Computed mean nearest-neighbour distance and Fermi velocity for crystals that contain magnesium

This table brings together 12 crystals that contain magnesium and their mean nearest-neighbour distance and Fermi velocity. The numbers come from PBEsol calculations run in VASP. These results do not show whether each crystal can be made. Some of them exist only on paper so far.

| crystal | structure | mean nearest-neighbour distance (Å) | mean Fermi velocity (×10⁵ m/s) |
|---|---|---|---|
| MgPdO2 | R-3m | 2.135 | 1.6 |
| LuMg | WC type | 3.280 | 3.3 |
| MgZrAlRu | F-43m | 2.794 | 3.4 |
| MgNbPBr | Pmm2 | 2.435 | 3.5 |
| MgMo | CsCl type | 2.780 | 3.8 |
| SrMg2Tl | P4/mmm | 3.224 | 6.4 |
| MgCu2Ge | Heusler | 2.629 | 7.5 |
| MgAgAuSn | F-43m | 2.910 | 8.9 |
| MgHg2 | I4/mmm | 2.920 | 10.3 |
| Mg3In | Cu3Au type | 3.148 | 10.4 |
| MgZnGa | I-4m2 | 2.624 | 11.2 |
| MgZnCd2 | Heusler | 2.915 | 14.2 |

No crystal here goes above the Fermi velocity of MgZnCd2, which is 14.2 ×10⁵ m/s, or below that of MgPdO2, which is 1.6 ×10⁵ m/s. For these crystals, the mean nearest-neighbour distance and the Fermi velocity appear to vary independently of each other. Compare MgAgAuSn with MgZnCd2: the mean nearest-neighbour distance is almost equal, 2.910 Å against 2.915 Å, while the Fermi velocity is 8.9 ×10⁵ m/s against 14.2 ×10⁵ m/s.